The table lists the maximum atomic spin moment, maximum gap near the Fermi level and change in volume per atom of 6 point defects in crystals that contain aluminium, all calculated with PBEsol in VASP 6.6.1.

```
crystal     crystal structure                      defect  max. spin moment of an atom (μB)  max. gap near the Fermi level (eV)  change in volume (%)
AlGaO3                   P2_1                     5.56% N                              0.54                               2.419                  1.11
YSc3Al2N6                  Cm                     8.33% C                              0.30                               1.597                  1.70
AlN                  wurtzite  Ge-doped, cell of 48 atoms                              0.19                               3.399                  1.17
Al4CdO7                  C2/c                    6.25% Hg                              0.19                               2.330                  2.14
Li3Al2GaO6               C2/m  Cd-doped, cell of 36 atoms                              0.12                               3.910                  4.41
ZnAlGaO4                 Imma  Li-doped, cell of 28 atoms                              0.10                               3.439                 -0.51
```

In this set of crystals, the maximum atomic spin moment gave no clear indication of the change in volume per atom. The calculated change in volume per atom was largest for Cd-doped Li3Al2GaO6 (4.41 %) and smallest for Li-doped ZnAlGaO4 (-0.51 %).